Crystals that contain aluminium: shear modulus, formation energy and bulk modulus

For 10 crystals that contain aluminium, the shear modulus, formation energy and bulk modulus were calculated with PW91, using GPAW, and are given in the following table.

```
crystal             shear modulus (GPa)  formation energy (eV/atom)  bulk modulus (GPa)
AlSb (wurtzite)                      29                       −0.21                  50
AlSb (zinc blende)                   29                       −0.22                  50
LiAl3 (Cu3Au type)                   39                       −0.12                  62
Ga3AlAs4 (P-43m)                     40                       −0.39                  65
GaAl3As4 (P-43m)                     40                       −0.48                  67
AlAs (zinc blende)                   40                       −0.53                  68
LuAl3 (Cu3Au type)                   61                       −0.42                  79
ScAl3 (Cu3Au type)                   66                       −0.47                  85
Al3Rh (Cu3Au type)                   41                       −0.48                 134
ScAlN2 (P4/mmm)                     169                       −1.43                 216
```

- The highest formation energy in the table belongs to LiAl3, with −0.12 eV/atom, and the lowest to ScAlN2, with −1.43 eV/atom.
- Crystals with a higher formation energy tend to have a lower bulk modulus.
- Of LuAl3 and GaAl3As4, it is LuAl3 that has the higher formation energy (−0.42 eV/atom, against −0.48 eV/atom for GaAl3As4). Its bulk modulus, however, is higher: 79 GPa against 67 GPa.
- Likewise, ScAl3 has a higher formation energy than AlAs, at −0.47 eV/atom compared with −0.53 eV/atom, but the bulk modulus of ScAl3 (85 GPa) is higher than that of AlAs (68 GPa).